The table lists minimum direct gap, volume per atom and effective electron mass for 18 crystals that contain titanium, calculated with AM05 in VASP 6.6.1.

| crystal | minimum direct gap (eV) | volume per atom (Å³) | electron mass (mₑ) |
|---|---|---|---|
| Sr2TiPbO6 (P4/mmm) | 0.94 | 13.71 | 0.20 |
| HfTiGe2O6 (Fm-3m) | 1.75 | 12.31 | 0.28 |
| Mg2ZrTiO6 (P4/mmm) | 1.20 | 12.30 | 0.28 |
| Mg2HfTiO6 (Fm-3m) | 1.27 | 12.07 | 0.28 |
| Ba2TiPbO6 (P4/mmm) | 1.24 | 14.08 | 0.29 |
| BaNaTiBiO6 (F-43m) | 0.78 | 13.27 | 0.35 |
| Sr3Ti2O7 (I4/mmm) | 2.10 | 12.86 | 0.58 |
| BaTiO3 (P4mm) | 2.24 | 12.76 | 0.60 |
| Ba2ZrTiO6 (P4/mmm) | 2.34 | 13.61 | 0.60 |
| SrTiBi2O6 (R32) | 0.76 | 16.34 | 0.89 |
| SrLa2TiO6 (R32) | 2.31 | 17.16 | 1.04 |
| SrTiIn2O6 (R32) | 2.04 | 13.33 | 1.06 |
| SrSc2TiO6 (R32) | 2.37 | 12.57 | 1.09 |
| TiPdGe (half-Heusler) | 1.52 | 16.93 | 1.13 |
| BaTiO3 (R3m) | 2.78 | 13.00 | 1.22 |
| TiSiGe2O8 (Cmmm) | 1.72 | 9.37 | 1.25 |
| HfTiO4 (Pmc2_1) | 2.96 | 18.42 | 1.41 |
| TiSiO4 (F-43m) | 4.27 | 20.64 | 3.71 |

The minimum direct gap is largest for TiSiO4, at 4.27 eV, and smallest for SrTiBi2O6, at 0.76 eV. Crystals with a larger minimum direct gap mostly have a larger effective electron mass as well. HfTiGe2O6 and SrTiBi2O6 break the pattern. The minimum direct gap of HfTiGe2O6 is larger (1.75 eV against 0.76 eV), but its effective electron mass is smaller (0.28 mₑ against 0.89 mₑ). Ba2ZrTiO6 likewise runs against the trend. Its minimum direct gap of 2.34 eV is larger than the 1.72 eV of TiSiGe2O8, while its effective electron mass of 0.60 mₑ is smaller than the 1.25 mₑ of TiSiGe2O8.